**Crystals of space group Pnc2 and their lattice parameter c, lattice parameter b and volume per atom**

The table below lists lattice parameter c, lattice parameter b and volume per atom for 13 crystals of space group Pnc2, all calculated at the PET-OMat-S level with UPET 0.3.1.

| crystal | c (Å) | b (Å) | volume per atom (Å³) |
|---|---|---|---|
| TiVO4 | 5.5089 | 4.55 | 10.366 |
| TaAlO4 | 5.5252 | 4.62 | 10.389 |
| VSnO4 | 5.6670 | 4.66 | 11.334 |
| VWO4 | 5.6974 | 4.67 | 11.425 |
| TaVO4 | 5.6712 | 4.69 | 11.397 |
| TiSnO4 | 5.7517 | 4.70 | 11.517 |
| TiTaO4 | 5.6989 | 4.70 | 11.370 |
| HfTiO4 | 5.7149 | 4.77 | 11.514 |
| ScTaO4 | 5.7450 | 4.81 | 11.963 |
| ZrTiO4 | 5.7114 | 4.82 | 11.656 |
| HfSnO4 | 5.7846 | 4.88 | 12.408 |
| ZrSnO4 | 5.7841 | 4.93 | 12.573 |
| ZnWSe4 | 7.4470 | 5.40 | 22.088 |

- Among these crystals, ZnWSe4 has the largest volume per atom (22.088 Å³) and TiVO4 the smallest (10.366 Å³).
- Crystals with a larger lattice parameter b mostly have a larger volume per atom as well, though not in every case.
- The trend does not hold for TiTaO4 and VWO4. Although TiTaO4 has the larger lattice parameter b (4.70 Å against 4.67 Å), its volume per atom is smaller: 11.370 Å³ against 11.425 Å³.